Computed electron affinity, ionisation energy and minimum direct gap of films that contain sulfur

This table lists electron affinity, ionisation energy and minimum direct gap for 9 films that contain sulfur. All values were calculated with r2SCAN in VASP.

| crystal | crystal structure | film | electron affinity (eV) | ionisation energy (eV) | minimum direct gap (eV) |
|---|---|---|---|---|---|
| ZrSO(101) | P4/nmm | 9.3 Å | 3.940 | 5.612 | 1.7 |
| RbKS3(100) | Cmc2_1 | 7.4 Å | 2.710 | 4.707 | 2.0 |
| Cs2S3(100) | Cmc2_1 | 7.6 Å | 2.216 | 4.277 | 2.1 |
| BaSnS2(010) | P2_1/c | 12.1 Å | 1.720 | 4.026 | 2.4 |
| TlS(101) | I4/mcm | 7.7 Å | 3.654 | 5.188 | 1.7 |
| CuAgS(010) | Pnma | 7.9 Å | 3.765 | 5.579 | 1.9 |
| CsLiS(11-20) | P6_3/mmc | 6.4 Å | 1.424 | 3.774 | 2.4 |
| ZnS(001) | P4_2/mnm | 7.6 Å | 3.279 | 6.417 | 3.1 |
| AgGaS2(110) | I-42d | 18.0 Å | 4.268 | 6.154 | 1.9 |

- The ionisation energy ranges from 3.774 eV for CsLiS(11-20) to 6.417 eV for ZnS(001).
- Crystals with a larger electron affinity mostly have a higher ionisation energy as well.
- Compare ZrSO(101) with ZnS(001). The electron affinity of ZrSO(101), 3.940 eV, is larger than the 3.279 eV of ZnS(001). The ionisation energy of ZrSO(101), 5.612 eV, is lower than the 6.417 eV of ZnS(001). This goes against the tendency.